I calculated the minimum direct gaps of 12 crystals of space group Pnma with HSE06, using Quantum ESPRESSO, and collected the results in the following table. All crystals had first been relaxed with r2SCAN, and these structures were then used for the calculations. The mean atomic mass was not calculated in the runs. It was worked out from the chemical formula.

| crystal | mean atomic mass (u) | minimum direct gap (eV) |
|---|---|---|
| Li3PO4 | 14 | 7.8 |
| CaCo2O4 | 32 | 2.9 |
| TaCuS3 | 68 | 1.1 |
| Ba2CdS3 | 81 | 3.1 |
| CaF2 | 26 | 9.9 |
| Li3NbO4 | 22 | 6.8 |
| CaH2 | 14 | 4.9 |
| Li3VO4 | 17 | 5.6 |
| SrH2 | 30 | 4.9 |
| Ba2CdO3 | 73 | 3.5 |
| K2ZrO3 | 36 | 5.3 |
| BaH2 | 46 | 4.4 |

Crystals with a higher mean atomic mass tended to have a smaller minimum direct gap. The trend was broken by CaF2 and CaH2: although the mean atomic mass of CaF2 (26 u) was higher than that of CaH2 (14 u), its minimum direct gap (9.9 eV) was larger than that of CaH2 (4.9 eV). A second departure from the tendency appeared for Ba2CdS3 against TaCuS3. The higher mean atomic mass belonged to Ba2CdS3 (81 u, compared with 68 u for TaCuS3), but the minimum direct gap we calculated for Ba2CdS3 (3.1 eV) is larger than that for TaCuS3 (1.1 eV).